Point defects in crystals that contain niobium, calculated density of states near the Fermi level, distance to the site's neighbours and substitution energy

Entries: 14 point defects in crystals that contain niobium. For each, density of states near the Fermi level, distance to the site's neighbours and substitution energy as calculated with PBEsol (unnamed code).

| crystal | crystal structure | defect | DOS within 0.4 eV of the Fermi level (states/eV per atom) | mean distance to neighbours (Å) | substitution energy (eV) |
|---|---|---|---|---|---|
| TiNb2MoSi8 | C222 | In-doped, cell of 24 atoms | 0.38 | 2.8825 | 1.7 |
| Nb5Si3 | P6_3/mcm | Ge-doped, cell of 32 atoms | 0.66 | 2.8003 | 0.4 |
| NbPt2Si3 | Pmc2_1 | Zn-doped, cell of 24 atoms | 0.39 | 2.6578 | 1.2 |
| TaNbAsP | Imm2 | Si-doped, cell of 36 atoms | 0.25 | 2.5769 | 0.8 |
| NbSi3C4 | P3m1 | P-doped, cell of 32 atoms | 0.30 | 2.3314 | 0.5 |
| NbO | Pm-3m | S-doped, cell of 24 atoms | 0.42 | 2.2935 | 4.1 |
| Ta2NbC3 | P-3m1 | Sn-doped, cell of 24 atoms | 0.33 | 2.2610 | 5.7 |
| HfNbC2 | P4/mmm | Ti-doped, cell of 32 atoms | 0.28 | 2.2127 | 0.2 |
| Hf3Nb5N8 | Pmm2 | C-doped, cell of 32 atoms | 0.33 | 2.2111 | 1.6 |
| Ta2Nb2C3 | R3m | Hf-doped, cell of 28 atoms | 0.37 | 2.2028 | −0.3 |
| Zr3Hf2NbN6 | P3m1 | V-doped, cell of 48 atoms | 0.30 | 2.1848 | 1.0 |
| Hf2Ta3NbN6 | P-6m2 | Ti-doped, cell of 48 atoms | 0.27 | 2.1704 | −1.0 |
| TiNbCN | R3m | Mn-doped, cell of 28 atoms | 0.40 | 2.1492 | 3.4 |
| Nb4O5 | P4_2/nmc | N-doped, cell of 36 atoms | 0.34 | 2.1160 | 2.6 |

Distance to the site's neighbours and density of states near the Fermi level show no consistent trend here. Reference for the defect energies is the pure elements, with which atoms are exchanged. All defects are neutral.